This brief covers 9 crystals that contain fluorine. The minimum optical phonon frequency, elastic constant C12 and density in the table come from my PET-MAD-S 1.6 calculations in UPET. I took the mean atomic mass from the formula, not from the calculations.

| crystal | structure | min. optical phonon at Γ (cm⁻¹) | mean atomic mass (u) | C12 (GPa) | density (g/cm³) |
|---|---|---|---|---|---|
| AlSnS2F | P4/mmm | -125.93 | 45.76 | 70.9 | 4.5 |
| K2ClF | P4/mmm | -69.13 | 33.16 | 21.9 | 2.1 |
| Cu3Br4F2 | I4/mmm | -35.96 | 60.92 | 20.0 | 4.5 |
| BaLiGaF6 | P312 | 52.57 | 36.44 | 36.2 | 4.2 |
| CaCdPF | P4/nmm | 53.88 | 50.62 | 31.5 | 4.5 |
| RbLuF4 | R-3m | 65.01 | 56.07 | 54.1 | 5.7 |
| SrPbF4 | R-3m | 67.04 | 61.80 | 54.1 | 6.1 |
| BaCa2F6 | P-3m1 | 78.02 | 36.83 | 58.5 | 3.9 |
| BaHF | half-Heusler | 186.67 | 52.45 | 28.7 | 4.3 |

I find no clear link between the density and the elastic constant C12 for these crystals. Of all entries, AlSnS2F shows the highest elastic constant C12, 70.9 GPa. At the other end is Cu3Br4F2, with 20.0 GPa. I report imaginary phonon frequencies with a minus sign. A structure that has one is not stable in the form shown.